# Computed Debye temperature, mean nearest-neighbour distance and density for a set of crystals that contain boron

For 9 crystals that contain boron, the Debye temperature, mean nearest-neighbour distance and density were calculated with PET-OMAD-S using UPET, and the results are gathered in the following table.

```
crystal,elastic Debye temperature (K),mean nearest-neighbour distance (Å),density (g/cm³)
ScZrBC2 (Cmcm),617,1.7877,4.925
AlGaBN3 (P3m1),741,1.7338,4.473
ScAl2B5As8 (Cm),394,2.1734,4.656
Ta4BC (P4/mcc),422,2.3998,15.858
CuBS2 (I-42d),539,2.0139,4.180
Ti2NbB6 (R-3m),1034,1.9580,5.432
KBC7 (Amm2),826,1.6065,1.907
LuNi2B2C (I4/mmm),448,1.8318,8.781
In3BAs2P2 (Pmm2),297,2.3133,5.234
```

Looking across the table, the Debye temperature is mostly lower where the mean nearest-neighbour distance is larger, even if this does not hold for every pair of crystals. Ti2NbB6 runs against this tendency: its mean nearest-neighbour distance of 1.9580 Å is larger than that of ScZrBC2 (1.7877 Å), yet its Debye temperature, 1034 K, is higher than the 617 K found for ScZrBC2. Within this set, Ti2NbB6 has the highest Debye temperature, at 1034 K, whereas In3BAs2P2 has the lowest Debye temperature, at 297 K.

Calculations like these leave open whether all of the crystals can be produced, and a number of them have so far existed only on paper.